The net spin moments per atom of crystals of four elements, as calculated

For 9 crystals of four elements, I calculated the net spin moments per atom with optB88-vdW in SIESTA 5.4.2, and the results are in the table below. These calculations start from structures that had already been relaxed with PBEsol. Keep in mind that the mean atomic mass comes from the formula, not from the calculations.

```
crystal	structure	net moment per atom (μB)	mean atomic mass (u)
Mn2ZnCoGe2	P-6m2	0.913	63.24
AlCo4Ni2Pt	R-3m	0.816	71.90
MnFe2Ni12Pd	R-3m	0.993	61.09
Mn2CoIrGe2	P-6m2	0.990	84.38
MnFeCo3Pt3	P4mm	1.391	109.10
Na2GaNiF7	Imma	0.182	27.94
ZrTi2NbO8	P-4m2	0.070	33.99
Zr2HfVO8	P-4m2	0.083	44.99
Fe3CoNiPt	P4mm	1.833	80.04
```

Crystals with a higher mean atomic mass mostly have a larger net spin moment per atom as well, though not in every case. Compare AlCo4Ni2Pt with MnFe2Ni12Pd. The mean atomic mass of AlCo4Ni2Pt is higher (71.90 u against 61.09 u), and still its net spin moment per atom of 0.816 μB is smaller than that of MnFe2Ni12Pd, which is 0.993 μB. Taking the 3 crystals that contain iron, the mean net spin moment per atom is 1.406 μB, against 0.509 μB for the rest. In terms of net spin moment per atom, the range runs from 0.070 μB for ZrTi2NbO8 up to 1.833 μB for Fe3CoNiPt.